Here are calculated values for 14 crystals that contain palladium, covering maximum lasting d-shell moment and maximum instantaneous d-shell moment, obtained with PBEsol+DMFT using w2dynamics. The crystal structures were relaxed beforehand with PBEsol. DMFT describes the paramagnet at 600 K. The mean atomic mass is included for reference and follows from the formula, not from any calculation.

| crystal | max. lasting moment of a d shell (μB) | mean atomic mass (u) | max. instantaneous moment of a d shell (μB) |
|---|---|---|---|
| Fe2Ni5Pd (I4/mmm) | 2.640 | 63.95 | 2.83 |
| FeCo6Pd (Pmm2) | 2.186 | 64.48 | 2.58 |
| Mn3Ni7PdPt (Pmmm) | 3.581 | 73.10 | 3.74 |
| Fe3Ni7PdPt (Pmmm) | 2.642 | 73.32 | 2.83 |
| Ni2Pd (CdI2 type) | 0.487 | 74.60 | 1.05 |
| Pd2Si (antifluorite) | 0.020 | 80.31 | 0.76 |
| Fe2NiPd5 (I4/mmm) | 2.941 | 87.81 | 3.06 |
| CrPd3 (Cu3Au type) | 4.143 | 92.81 | 4.26 |
| CoPd3 (P6_3/mmc) | 1.874 | 94.55 | 2.02 |
| MnPd7 (Cmmm) | 4.123 | 99.98 | 4.20 |
| Cr2Pd5Pt (I4/mmm) | 3.953 | 103.90 | 4.11 |
| FeCoPdPt (Pmmm) | 2.750 | 104.07 | 2.92 |
| CoPdPtRu (Pmmm) | 0.991 | 115.38 | 1.71 |
| CrPdPt2 (P4/mmm) | 3.521 | 137.14 | 3.76 |

On the whole, a larger maximum instantaneous d-shell moment goes along with a larger maximum lasting d-shell moment in this set. The trend breaks for CrPdPt2 relative to Mn3Ni7PdPt, where a larger maximum instantaneous d-shell moment (3.76 μB rather than 3.74 μB) comes with a maximum lasting d-shell moment that is smaller, namely 3.521 μB rather than 3.581 μB.